This entry covers 11 crystals that contain indium. Their band gaps were calculated with LDA, using SIESTA 5.4.2. The geometries used here come from an earlier relaxation with r2SCAN. Mean atomic masses are taken from the formulas.

```json
[
  {"crystal": "Y2GaIn3N6 (Cm)", "mean atomic mass (u)": 56.34, "band gap (eV)": 0.937},
  {"crystal": "Sc4InBN6 (P3m1)", "mean atomic mass (u)": 32.46, "band gap (eV)": 1.055},
  {"crystal": "In4Ag (I4/mmm)", "mean atomic mass (u)": 113.43, "band gap (eV)": 0.000},
  {"crystal": "ZnIn4CdSe8 (C2)", "mean atomic mass (u)": 90.63, "band gap (eV)": 0.864},
  {"crystal": "AlIn2AsP2 (P3m1)", "mean atomic mass (u)": 65.58, "band gap (eV)": 0.866},
  {"crystal": "In4Au (I4/mmm)", "mean atomic mass (u)": 131.25, "band gap (eV)": 0.000},
  {"crystal": "Al5In3Sb8 (P3m1)", "mean atomic mass (u)": 90.84, "band gap (eV)": 0.349},
  {"crystal": "Al3InO6 (Cm)", "mean atomic mass (u)": 29.18, "band gap (eV)": 3.140},
  {"crystal": "ScAl4GaIn2O12 (P1)", "mean atomic mass (u)": 32.21, "band gap (eV)": 2.317},
  {"crystal": "In2AsP (R-3m)", "mean atomic mass (u)": 83.88, "band gap (eV)": 0.000},
  {"crystal": "In7Sb4As3 (Cm)", "mean atomic mass (u)": 108.25, "band gap (eV)": 0.000}
]
```

- Where the mean atomic mass is higher, the band gap is mostly smaller.
- Al5In3Sb8 and In2AsP do not fit the tendency. The mean atomic mass is 90.84 u for Al5In3Sb8 and 83.88 u for In2AsP. The band gap is 0.349 eV for Al5In3Sb8 and 0.000 eV for In2AsP, so the band gap of Al5In3Sb8 is larger.
- Split the table into the 4 crystals that contain aluminium and the rest. The mean band gap is 1.668 eV for the first group and 0.408 eV for the second.